# Log entry: minimum optical phonon frequency and longitudinal speed of sound of crystals of space group P-6m2

The numbers in this table are calculated, not measured: minimum optical phonon frequency and longitudinal speed of sound for 13 crystals of space group P-6m2, from PET-OMAD-S runs in UPET.

```json
[
  {"crystal": "KSn2AsBr2", "min. optical phonon at Γ (cm⁻¹)": 42.72, "longitudinal speed of sound (km/s)": 3.086},
  {"crystal": "Cu2BiSb", "min. optical phonon at Γ (cm⁻¹)": 79.33, "longitudinal speed of sound (km/s)": 3.573},
  {"crystal": "CaScGeH", "min. optical phonon at Γ (cm⁻¹)": 94.10, "longitudinal speed of sound (km/s)": 5.070},
  {"crystal": "Ta6AlGeC4", "min. optical phonon at Γ (cm⁻¹)": 49.91, "longitudinal speed of sound (km/s)": 5.262},
  {"crystal": "TiNbIr6", "min. optical phonon at Γ (cm⁻¹)": 109.60, "longitudinal speed of sound (km/s)": 5.377},
  {"crystal": "W3MoN4", "min. optical phonon at Γ (cm⁻¹)": 105.72, "longitudinal speed of sound (km/s)": 5.910},
  {"crystal": "Hf2NbMoN4", "min. optical phonon at Γ (cm⁻¹)": 82.79, "longitudinal speed of sound (km/s)": 6.208},
  {"crystal": "Ta3VN4", "min. optical phonon at Γ (cm⁻¹)": 95.23, "longitudinal speed of sound (km/s)": 6.666},
  {"crystal": "ZrTaNb2N4", "min. optical phonon at Γ (cm⁻¹)": 104.74, "longitudinal speed of sound (km/s)": 7.018},
  {"crystal": "ZrMoC2", "min. optical phonon at Γ (cm⁻¹)": 169.01, "longitudinal speed of sound (km/s)": 7.751},
  {"crystal": "Sc5GaN6", "min. optical phonon at Γ (cm⁻¹)": 125.59, "longitudinal speed of sound (km/s)": 8.034},
  {"crystal": "Sc7GaN8", "min. optical phonon at Γ (cm⁻¹)": 100.06, "longitudinal speed of sound (km/s)": 8.135},
  {"crystal": "TiMo3N4", "min. optical phonon at Γ (cm⁻¹)": 120.15, "longitudinal speed of sound (km/s)": 8.383}
]
```

Minimum optical phonon frequency and longitudinal speed of sound tend to go up together here: where the minimum optical phonon frequency is higher, the longitudinal speed of sound is mostly higher as well. Compare TiNbIr6 with Ta3VN4: minimum optical phonon frequency is 109.60 cm⁻¹ and 95.23 cm⁻¹, longitudinal speed of sound is 5.377 km/s and 6.666 km/s. So TiNbIr6 has the higher minimum optical phonon frequency but the lower longitudinal speed of sound.